**Films with (11-20) faces compared by work function, mean nearest-neighbour distance and surface energy**

The table below lists the work function, mean nearest-neighbour distance and surface energy of 9 films with (11-20) faces, as calculated with PBEsol in the unnamed code.

```
crystal            crystal structure   film  work function (eV)  mean nearest-neighbour distance (Å)  surface energy (J/m²)
TaPbSe2(11-20)                 P-6m2  5.1 Å               4.469                                2.643                   0.97
NiTe(11-20)                NiAs type  6.0 Å               4.704                                2.504                   0.67
NbGe2(11-20)                  P6_222  3.3 Å               4.334                                2.494                   1.71
Al4CuPt(11-20)                  R-3m  8.2 Å               4.524                                2.466                   1.50
CoW(11-20)                   WC type  8.1 Å               4.289                                2.463                   3.02
Al6Ni2CuPt(11-20)               P3m1  6.1 Å               4.736                                2.422                   1.64
FeCo5(11-20)                   P-6m2  6.1 Å               4.523                                2.373                   2.84
TaSi3Ge2C2(11-20)               P3m1  6.7 Å               4.758                                2.025                   0.87
WN2(11-20)                     P-6m2  4.3 Å               3.803                                1.550                   3.72
```

Crystals with a larger work function mostly have a lower surface energy. An exception is Al6Ni2CuPt(11-20): its work function is larger than that of TaPbSe2(11-20) (4.736 eV against 4.469 eV), yet its surface energy is higher (1.64 J/m² against 0.97 J/m²). Although Al4CuPt(11-20) and FeCo5(11-20) are almost alike in work function (4.524 eV against 4.523 eV), they are clearly apart in surface energy, with 1.50 J/m² and 2.84 J/m². No crystal in the table exceeds TaSi3Ge2C2(11-20) in work function, which reaches 4.758 eV there, and none falls below WN2(11-20), at 3.803 eV.